## Volume per atom, density and minimum direct gap of crystals of four elements

For 16 crystals of four elements, the table gives the volume per atom, density and minimum direct gap as calculated with PBE+D3(BJ) in GPAW 26.7.0. Mean atomic mass is fixed by the formula and is not a result of the calculations.

| crystal | structure | volume per atom (Å³) | density (g/cm³) | minimum direct gap (eV) | mean atomic mass (u) |
|---|---|---|---|---|---|
| ZrP2H2O6 | P-3m1 | 12.748 | 2.97 | 4.3 | 22.8 |
| SiGeN2F2 | Cmmm | 10.267 | 4.49 | 1.9 | 27.8 |
| Ba2H3NO6 | P-62m | 13.419 | 4.00 | 2.8 | 32.3 |
| ZrTiN2Cl2 | P2/m | 15.919 | 4.14 | 1.6 | 39.7 |
| TaMo2SbO11 | R3m | 15.485 | 4.79 | 2.9 | 44.7 |
| AlGa2InS6 | Cm | 20.353 | 3.86 | 1.2 | 47.4 |
| Na4SrTe2F2 | P4/mmm | 29.473 | 2.96 | 0.8 | 52.5 |
| GaInCu2S4 | I-4 | 19.876 | 4.59 | 0.4 | 55.0 |
| Mo3SnSe2S6 | P3m1 | 18.923 | 5.53 | 0.8 | 63.1 |
| WMo3Se2S6 | P-6m2 | 17.861 | 6.37 | 0.8 | 68.5 |
| Mo2TeSeS2 | Cm | 19.249 | 6.65 | 1.2 | 77.1 |
| PtSnSe2S2 | P-3m1 | 21.230 | 6.99 | 1.0 | 89.3 |
| SbAsTe2S | R3m | 26.335 | 6.10 | 0.3 | 96.8 |
| BaAuTeF | P4/nmm | 23.980 | 8.32 | 0.7 | 120.2 |
| HgPbTeSe | P6_3mc | 35.012 | 7.28 | 0.7 | 153.6 |
| HgPbTeSe | R3m | 35.149 | 7.26 | 0.9 | 153.6 |

In most cases, a crystal with a larger volume per atom also has a higher mean atomic mass. AlGa2InS6 goes against this: its volume per atom is larger than that of WMo3Se2S6 (20.353 Å³ against 17.861 Å³), yet its mean atomic mass is lower (47.4 u against 68.5 u). Of all entries, HgPbTeSe (R3m) has the largest volume per atom (35.149 Å³) and SiGeN2F2 the smallest volume per atom (10.267 Å³). Crystals that contain tellurium (6 in the table) average 28.200 Å³ in volume per atom, the rest 16.608 Å³.